This page collects 9 crystals of space group Cm that contain arsenic together with their band gaps, which we calculated with r2SCAN using VASP 6.6.1. The crystal structures used here had been relaxed beforehand with PBEsol. The mean atomic mass in the table was not calculated but simply worked out from each formula.

| crystal | band gap (eV) | mean atomic mass (u) |
|---|---|---|
| CdGeAs2 | 0.0 | 83.72 |
| Al3In2Sb3As2 | 0.9 | 82.57 |
| AlGaIn2As4 | 0.7 | 78.25 |
| In2B3Sb3As2 | 0.0 | 77.72 |
| AlGa2As3 | 1.2 | 65.20 |
| Al3In3As2P4 | 1.9 | 58.26 |
| Al5GaAs6 | 1.8 | 54.51 |
| AlBAsN | 0.0 | 31.68 |
| Al2B2AsN3 | 0.0 | 24.07 |

CdGeAs2 and Al3In2Sb3As2 have nearly the same mean atomic mass, 83.72 u and 82.57 u, yet their band gap differs clearly, at 0.0 eV and 0.9 eV. No clear trend links the mean atomic mass to the band gap in the data shown here. For the 3 crystals that contain boron, the band gap averages 0.0 eV, whereas the other crystals come to 1.1 eV on average.